Calculated effective hole mass, effective electron mass and minimum direct gap of sheets that contain sulfur

The 6 sheets that contain sulfur in the table are listed with their effective hole mass, effective electron mass and minimum direct gap. These were obtained from calculations with rev-vdW-DF2 in Quantum ESPRESSO.

```
crystal            form  hole mass (mₑ)  electron mass (mₑ)  minimum direct gap (eV)
Sb2S3          3 layers            3.00                0.15                      0.4
Sn2SbS2I3      2 layers            1.72                0.33                      1.0
PtSnSe2S2      3 layers            0.77                0.77                      1.1
Sb4Se3S3       2 layers            0.77                0.28                      1.0
PtSnS4         2 layers            0.46                0.52                      1.2
WS2        single layer            0.42                0.32                      1.9
```

In the table, WS2 has the largest minimum direct gap, at 1.9 eV, and Sb2S3 has the smallest minimum direct gap, at 0.4 eV. The effective hole mass tends to fall as the minimum direct gap rises. For the 3 crystals that contain antimony, the minimum direct gap averages 0.8 eV, compared with 1.4 eV for all others.